## Selected films that contain iron: calculated density of states near the Fermi level, maximum atomic spin moment and work function

For each of 8 films that contain iron, the table gives the density of states near the Fermi level, maximum atomic spin moment and work function as calculated with LDA in SIESTA. Crystal structures were relaxed beforehand with PBEsol.

| crystal | crystal structure | film | DOS within 0.2 eV of the Fermi level (states/eV per atom) | max. spin moment of an atom (μB) | work function (eV) |
|---|---|---|---|---|---|
| FeCo(110) | CsCl type | 15.8 Å | 0.75 | 2.811 | 5.0 |
| ZnCrFeCo(110) | F-43m | 4.1 Å | 1.29 | 2.742 | 4.4 |
| Fe3Co(100) | Pmma | 4.0 Å | 1.10 | 2.762 | 4.8 |
| FeCoB(110) | Fmmm | 7.1 Å | 0.81 | 2.792 | 4.6 |
| NbFeCoSi(110) | F-43m | 4.1 Å | 0.92 | 0.000 | 4.2 |
| Fe2CoNi(110) | Pmmm | 6.1 Å | 1.19 | 2.729 | 5.0 |
| FeCo2Ge(110) | Heusler | 6.0 Å | 0.78 | 2.898 | 4.9 |
| Fe2NiPt(110) | Pmmm | 8.5 Å | 0.90 | 2.843 | 5.1 |

Crystals with a higher density of states near the Fermi level tend to have a smaller maximum atomic spin moment. The trend does not hold for ZnCrFeCo(110) relative to NbFeCoSi(110): density of states near the Fermi level 1.29 states/eV per atom against 0.92 states/eV per atom, maximum atomic spin moment 2.742 μB against 0.000 μB. The crystal with the higher density of states near the Fermi level thus has the larger maximum atomic spin moment. FeCo2Ge(110) has the largest maximum atomic spin moment in the table, 2.898 μB. The smallest is that of NbFeCoSi(110), 0.000 μB.